## Transverse speed of sound, volume per atom, maximum zone-centre phonon frequency without LO shift and shear modulus of crystals of four elements

We look at 17 crystals of four elements. The table gives their transverse speed of sound, volume per atom, maximum zone-centre phonon frequency without LO shift and shear modulus. The values were calculated in the unnamed code with PBEsol.

```
crystal       structure  transverse speed of sound (km/s)  volume per atom (Å³)  max. phonon at Γ, no LO shift (cm⁻¹)  shear modulus (GPa)
TiW2CN2            Amm2                             4.472                  9.99                                 709.5               252.38
HfTaNbC3           Imm2                             4.307                 11.34                                 648.7               221.07
ZrNb2CN2           P3m1                             4.644                 11.14                                 632.9               169.92
Zr2TiNbN4        P4/mmm                             4.813                 10.91                                 559.4               167.12
Li2NbSbO6          P4/m                             4.533                 11.21                                 836.5                98.76
YGaCO            P6_3mc                             4.048                 13.46                                 643.0                94.37
TiNi4SiO8         F-43m                             3.563                  9.66                                 753.1                68.40
Hf2AlPt2Sb        I-42d                             2.357                 20.19                                 300.6                68.21
TaNbBi2O8            P2                             2.555                 13.11                                 744.0                56.46
SiSnN2O              Cc                             3.378                 14.90                                 947.9                48.54
Ga6SbAsP4            Cm                             3.150                 21.74                                 372.4                46.65
LiRePb2O6         Fm-3m                             2.084                 12.23                                 819.7                41.47
AlGaInAs3          Imm2                             2.668                 24.45                                 357.5                35.14
Sn6Te2Se3S         P3m1                             2.234                 27.31                                 194.7                31.28
Al2TeSeS             Cc                             2.233                 26.35                                 455.1                18.39
Zn2Cd3Hg3Se8       Cmm2                             1.608                 26.81                                 210.8                17.03
Cd2HgSeS2          Imm2                             1.642                 26.01                                 280.2                16.30
```

As a rule, the shear modulus is higher in the crystals whose transverse speed of sound is higher. The rule is not strict. Zr2TiNbN4 has a higher transverse speed of sound than TiW2CN2 (4.813 km/s against 4.472 km/s). Yet its shear modulus is lower: 167.12 GPa against 252.38 GPa.